**Volumes per atom computed for a set of crystals of two elements**

Below are calculated volumes per atom for 14 crystals of two elements. The method throughout is PBEsol, and the code is the unnamed code. Unlike the other columns, the mean atomic mass is simply worked out from the formula.

```
crystal    structure  volume per atom (Å³)  mean atomic mass (u)
Al2O3             P1                  13.5                 20.39
NbCu       rock salt                  16.2                 78.23
WSi2            Fddd                  13.3                 80.00
VPt3      Cu3Au type                  14.5                159.05
AlPt           P2_13                  14.4                111.03
Sb2Te3   tetradymite                  29.9                125.26
CuO        NiAs type                   9.2                 39.77
MgSe        wurtzite                  26.1                 51.64
AgB2          P6/mmm                  10.3                 43.16
SrO          WC type                  16.5                 51.81
KLi          WC type                  43.9                 23.02
CaCl2           Pnnm                  27.4                 36.99
CaBe       CsCl type                  21.1                 24.55
SrO      zinc blende                  21.2                 51.81
```

Of all the entries, KLi has the largest volume per atom, at 43.9 Å³, and CuO has the smallest, at 9.2 Å³. Knowing the mean atomic mass of a crystal here does not tell you much about its volume per atom.